Films with (10-10) faces: density of states near the Fermi level and work function

The density of states near the Fermi level and work function of 14 films with (10-10) faces were calculated with r2SCAN in VASP 6.6.1 and are gathered in the table that follows. The geometries are taken from an earlier relaxation carried out with PBEsol.

```
crystal,crystal structure,film,DOS within 0.2 eV of the Fermi level (states/eV per atom),work function (eV)
Pd(10-10),hcp,14.1 Å,1.95,5.19
RhPb(10-10),P6/mmm,6.5 Å,0.73,4.04
MnBi(10-10),NiAs type,7.3 Å,0.36,4.40
NiRu(10-10),R-3m,5.2 Å,1.75,4.73
MnSb(10-10),NiAs type,13.8 Å,0.39,4.70
CuAuSb2(10-10),P-3m1,11.1 Å,0.28,4.49
La(10-10),hcp,6.3 Å,1.88,3.02
CoNi2Si6(10-10),P-3m1,13.1 Å,0.26,4.88
WMo2(10-10),CdI2 type,11.5 Å,0.63,4.04
LaZnPd2(10-10),P6_3/mmc,7.6 Å,0.53,3.17
Hf2TaC3(10-10),P-3m1,8.3 Å,0.28,3.81
ZnNiTe2(10-10),P-3m1,3.7 Å,0.41,4.59
Cu(10-10),hcp,8.7 Å,0.35,4.63
YGaPt2(10-10),–,"11 Å, Pt at the surface",0.45,3.66
```

The highest density of states near the Fermi level in the set belongs to Pd(10-10) (1.95 states/eV per atom), and the lowest belongs to CoNi2Si6(10-10) (0.26 states/eV per atom). Plotted against each other, the work function and the density of states near the Fermi level of these crystals scatter without a clear trend. A near match in work function (4.73 eV for NiRu(10-10), 4.70 eV for MnSb(10-10)) does not carry over to the density of states near the Fermi level, which is 1.75 states/eV per atom for NiRu(10-10) and 0.39 states/eV per atom for MnSb(10-10).